## Crystals of two elements: computed minimum optical phonon frequency, shear modulus and elastic constant C12

Using UPET 0.3.1 at the PET-OMat-S level, we obtain the minimum optical phonon frequency, shear modulus and elastic constant C12 of 12 crystals of two elements, listed in the table.

| crystal | structure | min. optical phonon at Γ (cm⁻¹) | shear modulus (GPa) | C12 (GPa) |
|---|---|---|---|---|
| TiFe3 | P4/mmm | 181.60 | 73.74 | 103.97 |
| SrB6 | Pm-3m | 169.90 | 114.81 | 13.68 |
| Fe2N3 | P-3m1 | 162.92 | 100.90 | 223.21 |
| Mn3Co5 | Im-3m | 158.32 | 83.85 | 115.62 |
| TaCu | WC type | 111.03 | 29.80 | 192.76 |
| SrPd2 | cubic Laves | 80.26 | 30.50 | 62.89 |
| Ni5Te8 | P-3m1 | 61.98 | 28.68 | 45.55 |
| ZnO | P4_2/mnm | 55.04 | 34.99 | 94.34 |
| CrAu7 | Fm-3m | 49.17 | 19.55 | 77.52 |
| Al7Pt | Fm-3m | 44.07 | 33.03 | 48.05 |
| AlPb2 | I4/mmm | 38.43 | 5.13 | 29.20 |
| Al4In | I4/mmm | 32.49 | 15.30 | 48.63 |

SrB6 has the highest shear modulus in the table (114.81 GPa), and AlPb2 has the lowest shear modulus (5.13 GPa). The table shows a tendency for the minimum optical phonon frequency to increase with the shear modulus. A comparison of ZnO and TaCu runs against this tendency. ZnO has the higher shear modulus of the two (34.99 GPa against 29.80 GPa), while its minimum optical phonon frequency (55.04 cm⁻¹) is lower than that of TaCu (111.03 cm⁻¹). The 3 crystals that contain aluminium have a mean shear modulus of 17.82 GPa, and the others have one of 57.42 GPa.